For 10 point defects in crystals that contain gallium, maximum atomic spin moment and gap between filled and empty levels were calculated with PBE+D3(BJ) in SIESTA and are tabulated below. These calculations use structures relaxed with PBE.

\begin{tabular}{lrrrr}
\hline
crystal & crystal structure & defect & max. spin moment of an atom (μB) & gap between filled and empty levels (eV) \\
\hline
AlGaO3 & Cm & N-doped, cell of 30 atoms & 0.80 & 1.52 \\
GaIn3N4 & P3m1 & Ga vacancy, cell of 31 atoms & 0.78 & 0.05 \\
Al2Ga3InN6 & P3m1 & Ga vacancy (site 2 of 3), cell of 35 atoms & 0.72 & 0.03 \\
GaN & wurtzite & Ga vacancy, cell of 35 atoms & 0.59 & 0.18 \\
AlGaIn2N4 & Pm & Ga vacancy, cell of 31 atoms & 0.58 & 0.07 \\
GaAlN2 & Cm & Al vacancy (site 1 of 3), cell of 35 atoms & 0.57 & 0.15 \\
MgGa4CdO8 & F-43m & Ga vacancy, cell of 27 atoms & 0.52 & 0.00 \\
AlGa3O6 & Cm & Ga vacancy (site 1 of 3), cell of 29 atoms & 0.49 & 0.00 \\
GaInCdO4 & Imma & In vacancy, cell of 27 atoms & 0.45 & 0.00 \\
Ga3SbAs2 & Imm2 & Sb-on-Ga antisite (next to 2 As and 2 Sb), cell of 30 atoms & 0.01 & 0.00 \\
\hline
\end{tabular}

Where the gap between filled and empty levels is larger, the maximum atomic spin moment is usually larger too. One case against the tendency is the Al vacancy in GaAlN2 versus the Ga vacancy in Al2Ga3InN6: gap between filled and empty levels 0.15 eV against 0.03 eV, but maximum atomic spin moment 0.57 μB against 0.72 μB, so the maximum atomic spin moment of the Al vacancy in GaAlN2 is smaller.